For this exercise we computed the Young's modulus and bulk modulus of 16 crystals that contain niobium with PBEsol, using the unnamed code, and collected the results in the following table.

```
crystal,structure,Young's modulus (GPa),bulk modulus (GPa)
NbV2Si6,C222,355.0,185.85
Nb3Si,Pm-3n,236.7,195.76
Nb5SbO6,I4/mmm,268.0,206.82
NbO2,I4_1/amd,264.7,200.39
NbIr3,Cu3Au type,548.2,345.96
NbSi2,P6/mmm,133.8,166.52
NbCoRu,Imma,296.1,270.08
ScNbC2,R-3m,417.9,239.40
NbMn2Ge,Ama2,255.4,231.06
BaSrTiNbO6,F-43m,264.6,183.15
Ta3NbC4,P4/mmm,534.4,339.23
NbGe2,P6_222,283.4,159.01
Ta3NbGa4O16,I-42m,144.7,183.05
Ba2YNbO6,P4/mmm,197.0,138.67
TiTa8NbMo2,P-1,178.6,205.66
NaLiNb2O6,R3,100.1,83.41
```

Crystals with a higher Young's modulus tend to have a higher bulk modulus as well. You can see an exception in NbGe2 and TiTa8NbMo2: NbGe2 has the higher Young's modulus of the two, 283.4 GPa compared with 178.6 GPa, and still its bulk modulus (159.01 GPa) is lower than that of TiTa8NbMo2 (205.66 GPa). Another counterexample is found in NbV2Si6 and NbMn2Ge, since NbV2Si6 has the higher Young's modulus of the two (355.0 GPa, compared with 255.4 GPa for NbMn2Ge) and yet its bulk modulus, 185.85 GPa, is lower than the 231.06 GPa of NbMn2Ge.